**Minimum direct gap and volume per atom of crystals that contain hafnium**

The table below lists the minimum direct gap and volume per atom of 9 crystals that contain hafnium, all calculated with LDA in SIESTA.

```json
[
  {"crystal": "HfS2", "structure": "Pa-3", "minimum direct gap (eV)": 0.35, "volume per atom (Å³)": 19.55},
  {"crystal": "ZrHfSe2S2", "structure": "Pm", "minimum direct gap (eV)": 0.43, "volume per atom (Å³)": 21.88},
  {"crystal": "Hf5SiN8", "structure": "F-43m", "minimum direct gap (eV)": 1.01, "volume per atom (Å³)": 11.95},
  {"crystal": "Hf3TiO8", "structure": "Cmmm", "minimum direct gap (eV)": 1.71, "volume per atom (Å³)": 10.01},
  {"crystal": "HfBrN", "structure": "R-3m", "minimum direct gap (eV)": 2.31, "volume per atom (Å³)": 17.56},
  {"crystal": "ZrHfTiSiO8", "structure": "P2", "minimum direct gap (eV)": 2.65, "volume per atom (Å³)": 11.64},
  {"crystal": "Sr2HfTiO6", "structure": "I4/m", "minimum direct gap (eV)": 2.78, "volume per atom (Å³)": 12.29},
  {"crystal": "ZrHfO4", "structure": "P2_1/m", "minimum direct gap (eV)": 4.22, "volume per atom (Å³)": 10.72},
  {"crystal": "Li8HfO6", "structure": "R-3", "minimum direct gap (eV)": 5.73, "volume per atom (Å³)": 8.51}
]
```

The minimum direct gap and the volume per atom mostly move in opposite directions here. The tendency does not hold everywhere. Compare Sr2HfTiO6 and Hf3TiO8: the minimum direct gap is 2.78 eV for Sr2HfTiO6 and 1.71 eV for Hf3TiO8, while the volume per atom is 12.29 Å³ for Sr2HfTiO6 and 10.01 Å³ for Hf3TiO8, so the volume per atom of Sr2HfTiO6 is larger. The 5 crystals that contain oxygen have a mean minimum direct gap of 3.42 eV, the others one of 1.02 eV.